Calculated minimum direct gaps for crystals that contain scandium

The minimum direct gaps of 9 crystals that contain scandium, calculated at the PBEsol level with VASP, are listed in the table. Mean atomic masses were obtained from the formulae rather than from the calculations.

```
crystal             mean atomic mass (u)  minimum direct gap (eV)
Sc2GeTe2Se2 (Imm2)                 82.24                     0.24
ScBiO3 (P6_3/mmc)                  60.39                     1.74
Y2Sc2InN5 (R-3m)                   45.26                     1.15
Sc2Ga5InN8 (P-42m)                 41.59                     2.05
Sc4GaInN6 (Cm)                     37.37                     1.32
Sc2TeO6 (R-3)                      34.83                     2.91
YScAlN3 (Amm2)                     33.81                     0.35
Sc2SiO5 (Cmc2_1)                   24.75                     3.92
ScH3O3 (P6_3/m)                    13.71                     4.33
```

A higher mean atomic mass is generally accompanied by a smaller minimum direct gap, although the trend is not strict. An exception is provided by ScBiO3 and YScAlN3: ScBiO3 has the higher mean atomic mass (60.39 u against 33.81 u), yet its minimum direct gap is larger (1.74 eV against 0.35 eV). Among the crystals listed, ScH3O3 exhibits the largest minimum direct gap, at 4.33 eV, while Sc2GeTe2Se2 exhibits the smallest, at 0.24 eV.